Band gap, mean nearest-neighbour distance and density across crystals of space group I-4m2 that contain phosphorus

The table covers 11 crystals of space group I-4m2 that contain phosphorus. Each row gives the band gap, mean nearest-neighbour distance and density as calculated with PBE+D3(BJ) in CP2K.

| crystal | band gap (eV) | mean nearest-neighbour distance (Å) | density (g/cm³) |
|---|---|---|---|
| Ga2InB2P5 | 0.427 | 2.18 | 4.1 |
| AlGa2P3 | 1.685 | 2.36 | 3.5 |
| Al2GaAsP2 | 1.610 | 2.38 | 3.4 |
| Ga2InP3 | 1.118 | 2.41 | 4.3 |
| Al3As2P | 1.548 | 2.42 | 3.3 |
| In2CuPS2 | 0.000 | 2.42 | 4.7 |
| AlIn2P3 | 1.280 | 2.46 | 4.1 |
| GaIn2AsP2 | 0.342 | 2.50 | 4.9 |
| AlSb2P3 | 0.000 | 2.51 | 4.0 |
| GaSb2AsP2 | 0.000 | 2.53 | 4.8 |
| In3Sb2P | 0.000 | 2.72 | 5.3 |

The band gap and the mean nearest-neighbour distance tend to move in opposite directions in this table. Compare Al3As2P with Ga2InB2P5: at 1.548 eV against 0.427 eV, the band gap of Al3As2P is larger, while its mean nearest-neighbour distance of 2.42 Å is larger than the 2.18 Å of Ga2InB2P5. The extremes of the mean nearest-neighbour distance are In3Sb2P at 2.72 Å and Ga2InB2P5 at 2.18 Å.